### Sheets that contain bismuth: calculated mean nearest-neighbour distance and minimum direct gap

Using the unnamed code at the PBE level, I obtained the mean nearest-neighbour distance and minimum direct gap for 11 sheets that contain bismuth, as tabulated below.

```
crystal,mean nearest-neighbour distance (Å),minimum direct gap (eV)
ScBiTe3,2.982,1.4
Bi4Te3S3,2.890,1.2
ScSnBiSe4,2.840,1.1
Bi2Sb2Te5S,2.951,1.0
BiSb3Te4Se2,3.000,1.0
BiSbSe3,2.863,0.9
BiAsTe2Se,2.838,0.9
SnBiSbSe4,2.914,0.9
AgBiP2Te6,2.554,0.7
GaSnBiSe4,2.818,0.7
Ga2Bi2Te2SeS3,2.643,0.3
```

In terms of mean nearest-neighbour distance, BiSb3Te4Se2 (3.000 Å) and AgBiP2Te6 (2.554 Å) mark the two ends of the set. As a rule, though not without exceptions, the crystals with a larger minimum direct gap are also those whose mean nearest-neighbour distance is larger. An exception: ScSnBiSe4 has a larger minimum direct gap than SnBiSbSe4 (1.1 eV against 0.9 eV), yet its mean nearest-neighbour distance of 2.840 Å is smaller than the 2.914 Å of SnBiSbSe4.